**Results: density and volume per atom for crystals of space group I4mm**

I used SevenNet 0.13.0 with SevenNet-l3i5 to calculate the density and volume per atom of the 8 crystals of space group I4mm in this table.

\begin{tabular}{lrr}
\hline
crystal & density (g/cm³) & volume per atom (Å³) \\
\hline
K2OsI5Br & 4.62 & 39.275 \\
Cs2SiCl5F & 2.93 & 30.859 \\
ZrWO5 & 4.13 & 20.394 \\
HfWO5 & 5.29 & 19.840 \\
TiWO5 & 4.09 & 18.079 \\
W3MoO12 & 6.01 & 14.501 \\
Mg2ZnSnO4 & 5.06 & 12.176 \\
LuMgScO4 & 6.35 & 11.523 \\
\hline
\end{tabular}

- Of all entries, LuMgScO4 comes out with the highest density (6.35 g/cm³). The lowest density is that of Cs2SiCl5F, at 2.93 g/cm³.
- On the whole, the density is lower where the volume per atom is larger.
- I note K2OsI5Br against TiWO5 as an exception: the volume per atom is 39.275 Å³ vs. 18.079 Å³, so the volume per atom of K2OsI5Br is larger, while its density, 4.62 g/cm³, is higher than the 4.09 g/cm³ I get for TiWO5.
- The heavier atoms of K2OsI5Br, 109.2 u on average against 44.5 u for TiWO5, make it the denser crystal, even with its larger volume per atom. Density is mean atomic mass over volume per atom, so nothing else is needed to explain this.
- Replacing one element by the next in its group gives TiWO5 4.09 g/cm³, ZrWO5 4.13 g/cm³, HfWO5 5.29 g/cm³, so the density rises at each step.